The table below lists the outward shift of the neighbours, defect formation energy and maximum shift of a host atom of 17 point defects in crystals that contain aluminium, which I calculated with MACE-MPA-0 in MACE.

```
crystal      crystal structure                                                       defect  mean outward shift of neighbours (Å)  defect formation energy (eV)  max. shift of a host atom (Å)
Al2SbAs                    R3m  Sb-on-Al antisite (next to 1 As and 3 Sb), cell of 28 atoms                                  0.20                           1.4                          0.237
AlGa2N3                     Cm                   Ga vacancy (site 1 of 4), cell of 23 atoms                                  0.18                           6.9                          0.200
Al3Ga3SbAs5                 Cm            Sb-on-Al antisite (site 2 of 3), cell of 24 atoms                                  0.18                           1.6                          0.265
InAlSb2                  P-4m2                          In-on-Al antisite, cell of 32 atoms                                  0.14                           0.1                          0.141
GaAlN2                      Cm            Ga-on-Al antisite (site 3 of 3), cell of 48 atoms                                  0.05                           1.8                          0.058
Zn3Al5Au4                P-42m                   Al vacancy (site 1 of 4), cell of 23 atoms                                  0.04                           1.5                          0.053
TiNbAl5Cu               P4/mmm                          Nb-on-Ti antisite, cell of 32 atoms                                  0.01                           0.1                          0.044
AlGa2InO6                   R3                    O vacancy (site 2 of 2), cell of 39 atoms                                  0.01                           5.2                          0.276
TiTaAl4                   Imma                          Ti-on-Ta antisite, cell of 24 atoms                                 −0.01                          −0.6                          0.013
Hf4AlGaN2                P-6m2                                 Al vacancy, cell of 31 atoms                                 −0.01                           2.3                          0.053
TaAl                    P4/mmm                          Al-on-Ta antisite, cell of 32 atoms                                 −0.01                           0.4                          0.068
Al6CoNiRu4                Cmmm                   Al vacancy (8-fold site), cell of 35 atoms                                 −0.06                           3.6                          0.107
Sc7AlN8                   Cmmm            Al-on-Sc antisite (site 3 of 3), cell of 32 atoms                                 −0.06                           2.4                          0.082
Al7Co                    P-6m2            Co-on-Al antisite (site 4 of 4), cell of 32 atoms                                 −0.07                           0.2                          0.157
Al3SbAsP                  P3m1                          Al-on-Sb antisite, cell of 24 atoms                                 −0.08                           1.5                          0.107
Al7AsP6                     Cm                   Al vacancy (site 3 of 7), cell of 41 atoms                                 −0.11                           3.6                          0.124
AlInSbAs                   R3m                                 Al vacancy, cell of 27 atoms                                 −0.26                           1.5                          0.260
```

- The Sb-on-Al antisite in Al2SbAs has the largest outward shift of the neighbours in the table, at 0.20 Å, and the Al vacancy in AlInSbAs the smallest outward shift of the neighbours, at −0.26 Å.
- I see no clear relation between outward shift of the neighbours and maximum shift of a host atom in this table.
- Averaged over the 5 crystals that contain gallium, the outward shift of the neighbours is 0.08 Å, against −0.02 Å for the rest.

For the defects, which are neutral, the energies assume exchange of atoms with the pure elements.